Crystals of four elements, with calculated mean nearest-neighbour distance and isotopically pure lattice thermal conductivity at 300 K

The table lists mean nearest-neighbour distance and isotopically pure lattice thermal conductivity at 300 K for 11 crystals of four elements. All values were calculated with PBEsol in Quantum ESPRESSO.

| crystal | structure | mean nearest-neighbour distance (Å) | lattice thermal conductivity at 300 K, single isotopes (W/(m K)) |
|---|---|---|---|
| Al2GaInN4 | I-4 | 1.9343 | 62.9 |
| AlInAsP | R3m | 2.4291 | 31.9 |
| ZnAlInO4 | R3m | 1.9696 | 23.5 |
| MgAlInO4 | R3m | 1.9436 | 23.0 |
| AlTlAsP | R3m | 2.4413 | 15.7 |
| ScAl2InN4 | P2/m | 2.1075 | 13.6 |
| GaInBP3 | P3m1 | 2.1950 | 9.3 |
| YScInN3 | P3m1 | 2.3037 | 8.6 |
| CaLi2GeO4 | I-42m | 1.8916 | 6.9 |
| LiGeBSe4 | I-4 | 2.1742 | 5.2 |
| CaZnC2O6 | R-3 | 1.4781 | 3.9 |

In this table, mean nearest-neighbour distance and isotopically pure lattice thermal conductivity at 300 K show no clear relation. Compare Al2GaInN4 with MgAlInO4. Mean nearest-neighbour distance: 1.9343 Å and 1.9436 Å, nearly the same. Isotopically pure lattice thermal conductivity at 300 K: 62.9 W/(m K) and 23.0 W/(m K), clearly different. The 6 crystals that contain aluminium have a mean isotopically pure lattice thermal conductivity at 300 K of 28.4 W/(m K). The others have a mean isotopically pure lattice thermal conductivity at 300 K of 6.8 W/(m K). For isotopically pure lattice thermal conductivity at 300 K, the top value is 62.9 W/(m K), for Al2GaInN4. The bottom value is 3.9 W/(m K), for CaZnC2O6. Not every crystal here is known to be makeable. Some are only hypothetical.